Calculations with r2SCAN+D3(BJ) in VASP supplied the distance to the site's neighbours and change in volume per atom of the 14 point defects in crystals that contain sulfur shown in the table.

```
crystal,crystal structure,defect,mean distance to neighbours (Å),change in volume (%)
Ga2In2Te3S,P3m1,"Cd-doped, cell of 32 atoms",2.787,-1.5
ZrSn3S8,C2/m,6.25% Sb,2.751,6.1
SnS2,CdI2 type,"Ca-doped, cell of 27 atoms",2.739,-1.7
ZrSnSe2S2,P3m1,12.5% Cl,2.697,-0.4
CuBiSCl2,Cmcm,16.7% Zr,2.695,-0.8
ZrHf2SeS5,P3m1,"Cl-doped, cell of 36 atoms",2.643,-0.8
As2S3,C2/m,12.5% Sn,2.624,0.8
Sn2Se3S,P-3m1,8.33% Nb,2.609,-0.4
W3MoS8,P-6m2,"Cl-doped, cell of 36 atoms",2.518,-0.1
TaWSeS3,P3m1,"Cl-doped, cell of 24 atoms",2.494,-1.7
WSeS,P-6m2,"Mo-doped, cell of 24 atoms",2.423,0.0
W4Se3S5,Pm,12.5% V,2.401,-0.7
Ga4In2Se3S3,Cm,12.5% Si,2.329,-0.2
GaInSeS,R3m,"N-doped, cell of 32 atoms",2.139,-1.9
```

Across the table, the change in volume per atom and the distance to the site's neighbours vary without a recognizable connection. Of all entries, the largest distance to the site's neighbours belongs to Cd-doped Ga2In2Te3S (2.787 Å) and the smallest distance to the site's neighbours to N-doped GaInSeS (2.139 Å).